Results for crystals of space group Pm that contain chlorine: density, lattice parameter b and lattice parameter a

Below are the density, lattice parameter b and lattice parameter a of 8 crystals of space group Pm that contain chlorine. All values come from PET-MAD-S 1.6+D3(BJ) calculations run in UPET 0.3.1. These calculations do not establish that every crystal listed can be made. Some are known only on paper.

```
crystal      density (g/cm³)   b (Å)   a (Å)
La2Br5Cl                4.93  4.5157  7.7419
Bi4S4Br3Cl              6.33  4.0556  8.1701
NaSbBr2Cl2              3.56  4.0847  6.4675
Bi4S4BrCl3              6.07  4.0245  8.0034
La2BrCl5                4.11  4.3960  7.3954
Ti2AsPCl2               3.71  3.4529  5.8996
LaBrCl2                 4.34  4.4211  7.5053
Li2Mo6P3Cl3             4.96  4.3573  8.2263
```

- The lattice parameter b ranges from 3.4529 Å for Ti2AsPCl2 to 4.5157 Å for La2Br5Cl.
- The data give no clear connection between lattice parameter a and lattice parameter b.
- Of the crystals listed, 3 contain lanthanum. Their mean lattice parameter b is 4.4443 Å, while the others average 3.9950 Å.